### Density, mean nearest-neighbour distance and effective electron mass: results for crystals that contain magnesium

Here are the calculated density, mean nearest-neighbour distance and effective electron mass of 7 crystals that contain magnesium. Method: r2SCAN+D4, run in the unnamed plane-wave code. Unlike the other columns, the mean atomic mass follows directly from the formula.

| crystal | density (g/cm³) | mean nearest-neighbour distance (Å) | electron mass (mₑ) | mean atomic mass (u) |
|---|---|---|---|---|
| Li2MgSiS4 (Pmn2_1) | 2.03 | 2.228 | 0.597 | 24.31 |
| MgZnAlCuTe4 (I-4) | 4.97 | 2.627 | 0.156 | 86.33 |
| MgAg2SiS4 (Pmn2_1) | 3.85 | 2.261 | 0.256 | 49.55 |
| MgZn4CdSe6 (P3m1) | 5.03 | 2.478 | 0.140 | 72.67 |
| MgZnCd2Te4 (Pm) | 5.23 | 2.724 | 0.128 | 103.11 |
| MgZnGaAgS4 (I-4) | 3.90 | 2.336 | 0.221 | 49.44 |
| Ca3Mg3N4 (C2) | 2.76 | 2.154 | 0.208 | 24.92 |

In most cases, the crystal with the higher density has the smaller effective electron mass. The trend fails for MgAg2SiS4 and Ca3Mg3N4. MgAg2SiS4 has the higher density of the two, 3.85 g/cm³ against 2.76 g/cm³. Still, its effective electron mass is larger, at 0.256 mₑ against 0.208 mₑ. The largest effective electron mass is found for Li2MgSiS4 (0.597 mₑ), the smallest effective electron mass for MgZnCd2Te4 (0.128 mₑ).